# Calculated minimum direct gaps of crystals that contain selenium

The following values are calculated, not measured: minimum direct gaps for 13 crystals that contain selenium, obtained with PBE+D3 in VASP. Before these calculations, the structures were relaxed with a different method, r2SCAN+D3(BJ). The mean atomic mass follows from the formula alone and was not calculated.

```
crystal    structure  minimum direct gap (eV)  mean atomic mass (u)
BiSbTe2Se     P2_1/m                      0.2                 133.0
Ga2TeSe         P3m1                      0.4                  86.5
LiH3Se3C      Pna2_1                      2.0                  32.4
BiSbTe2Se         Cm                      0.3                 133.0
Sn3Se4S2          R3                      1.0                  81.8
GaInTeSe      P6_3mc                      0.2                  97.8
BiSbTe2Se       C2/m                      0.2                 133.0
SnSeS             Cm                      1.0                  76.6
Ga2TeSe       P6_3mc                      0.5                  86.5
Ga4SeS3           Cm                      1.4                  56.8
In3Se2S           Cm                      0.6                  89.1
InSe            C2/m                      1.2                  96.9
GaSe             R3m                      0.9                  74.3
```

As a rule, though not without exceptions, a larger minimum direct gap goes together with a lower mean atomic mass in this table. Compare InSe with GaSe. The minimum direct gap is 1.2 eV for InSe and 0.9 eV for GaSe, so it is larger for InSe, yet the mean atomic mass of InSe, 96.9 u, is higher than the 74.3 u of GaSe.